For 11 crystals of space group I-43d, the density and volume per atom were computed at the PBEsol level with Quantum ESPRESSO 7.5. The values are given in the table. The mean atomic mass was not a result of the calculations but followed from the chemical formula.

```
crystal  mean atomic mass (u)  density (g/cm³)  volume per atom (Å³)
Ba4As3                  110.6             5.41                33.930
In                      114.8             7.43                25.655
Ge3As4                   73.9             5.56                22.086
Zr3As4                   81.9             7.23                18.812
Ga                       69.7             6.60                17.533
Al                       27.0             2.58                17.335
Zr3P4                    56.8             5.57                16.921
Sn3N4                    58.9             6.68                14.626
Y2C3                     42.8             5.26                13.495
Ge3N4                    39.1             5.75                11.294
Si3N4                    20.0             3.47                 9.589
```

Crystals with a higher mean atomic mass mostly showed a larger volume per atom as well. One deviation concerned Sn3N4 and Al. Although Sn3N4 had the higher mean atomic mass, with 58.9 u against 27.0 u, its volume per atom (14.626 Å³) was smaller than that of Al (17.335 Å³). The volume per atom increased monotonically down the group in the series Si3N4 9.589 Å³, Ge3N4 11.294 Å³, Sn3N4 14.626 Å³. Of the crystals listed, Ba4As3 had the largest volume per atom (33.930 Å³) and Si3N4 the smallest (9.589 Å³).